Calculated volume per atom and density for crystals that contain tantalum

We calculated volume per atom and density for 18 crystals that contain tantalum with PBE, using VASP, and put the results in the table below. Just to be clear, the mean atomic mass comes from the formula, not from the calculations.

```
crystal                    mean atomic mass (u)  volume per atom (Å³)  density (g/cm³)
Ta4W (R-3m)                               181.5                  17.8             16.9
TiTa7 (P4/mmm)                            164.3                  18.1             15.0
HfTa (Cmcm)                               179.7                  20.9             14.2
TiTa3 (Cu3Au type)                        147.7                  18.4             13.4
TaPb2 (P6/mmm)                            198.4                  25.1             13.1
TaRu5 (P4/mmm)                            114.4                  14.6             13.0
Ta3Si2 (P-3m1)                            119.8                  17.9             11.1
TaIn2 (P6/mmm)                            136.9                  21.0             10.8
HfTa (P6_3/mmc)                           179.7                  27.8             10.7
TaAuSb4 (F-43m)                           144.2                  25.5              9.4
TaSi2 (Fddd)                               79.0                  14.7              8.9
TaGaGeSe (P4/mmm)                         100.6                  19.9              8.4
TiTa3Si8 (C222)                            67.9                  14.6              7.7
Ta2SiO3 (P6/mmm)                           73.0                  17.6              6.9
TaI3 (ReO3 type)                          140.4                  43.7              5.3
TaCoS3 (cubic perovskite)                  67.2                  21.8              5.1
LiTaS3 (cubic perovskite)                  56.8                  22.4              4.2
KTaH6 (P4/mmm)                             28.3                  17.6              2.7
```

There's a general trend here: the higher the mean atomic mass, the higher the density, more or less. It doesn't hold for TaAuSb4 compared with TaRu5. Its mean atomic mass is higher (144.2 u against 114.4 u), yet its density, at 9.4 g/cm³, is lower than that of TaRu5, at 13.0 g/cm³.

Even though the atoms of TaAuSb4 are heavier, it is the less dense of the two, because they take up more room: 25.5 Å³ per atom against 14.6 Å³ for TaRu5. If you only looked at mean atomic mass, you'd call Ta4W (181.5 u) and HfTa (P6_3/mmc) (179.7 u) alike. Their density of 16.9 g/cm³ and 10.7 g/cm³ says otherwise.